Table of Debye temperature, Poisson's ratio and elastic constant C13 for crystals that contain zinc

This table contains Debye temperature, Poisson's ratio and elastic constant C13 of 8 crystals that contain zinc, computed at the PBEsol+D3(BJ) level with SIESTA.

\begin{tabular}{lrrrr}
\hline
crystal & structure & elastic Debye temperature (K) & Poisson's ratio & C13 (GPa) \\
\hline
ZnSnO3 & R32 & 448.6 & 0.34 & 115.2 \\
ZnHgSe2 & P-4m2 & 172.9 & 0.40 & 70.2 \\
Zn4CdSe3S2 & I-4m2 & 270.5 & 0.34 & 64.0 \\
Zn5Te2S3 & I-4m2 & 262.2 & 0.34 & 55.1 \\
Ca2ZnN2 & I4/mmm & 481.0 & 0.29 & 48.8 \\
Zn2HgTe2Se & I-4m2 & 175.0 & 0.36 & 46.3 \\
ZnAlAsSe & R3m & 313.5 & 0.30 & 40.4 \\
ZnTe & wurtzite & 205.1 & 0.34 & 33.7 \\
\hline
\end{tabular}

- Where the Debye temperature is higher, the Poisson's ratio is usually lower.
- One exception is given by ZnSnO3 and ZnAlAsSe, with values of Debye temperature of 448.6 K and 313.5 K and values of Poisson's ratio of 0.34 and 0.30. Here the crystal with the higher Debye temperature, ZnSnO3, has the higher Poisson's ratio.
- The Poisson's ratio is highest for ZnHgSe2 and lowest for Ca2ZnN2, with values of 0.40 and 0.29 respectively.